## Crystals that contain gallium: elastic constant C33, transverse speed of sound and elastic constant C13

The table covers 7 crystals that contain gallium. Its columns give the elastic constant C33, transverse speed of sound and elastic constant C13, computed with PET-OMAD-S+D3(BJ) in UPET 0.3.1.

```
crystal     structure  C33 (GPa)  transverse speed of sound (km/s)  C13 (GPa)
AlGa2As3        I-4m2      102.1                             2.749      54.20
AlGaIn4As6       P3m1      123.6                             2.235      35.50
AlGaIn4P6        P3m1      150.5                             2.700      40.74
AlGaIn4N6        P3m1      283.5                             3.033     100.45
AlGaInN3         P3m1      353.3                             3.727      94.80
Y2ScGaN4         R-3m      356.3                             3.764     102.35
Ga6InN7           R3m      363.8                             3.726      92.07
```

- Crystals with a higher elastic constant C13 tend to have a higher transverse speed of sound as well. The rule is not strict.
- AlGaIn4N6 and AlGaInN3 break the pattern. With 100.45 GPa against 94.80 GPa, AlGaIn4N6 has the higher elastic constant C13. Its transverse speed of sound of 3.033 km/s is lower than the 3.727 km/s of AlGaInN3.
- Look at this series, where one element moves down a group: AlGaIn4N6 3.033 km/s, AlGaIn4P6 2.700 km/s, AlGaIn4As6 2.235 km/s. The transverse speed of sound falls at every step.
- Compare AlGaIn4N6 and Y2ScGaN4. The elastic constant C13 is nearly equal, 100.45 GPa against 102.35 GPa, but the transverse speed of sound is not: 3.033 km/s for AlGaIn4N6, 3.764 km/s for Y2ScGaN4.
- The highest transverse speed of sound belongs to Y2ScGaN4, with 3.764 km/s. The lowest transverse speed of sound belongs to AlGaIn4As6, with 2.235 km/s.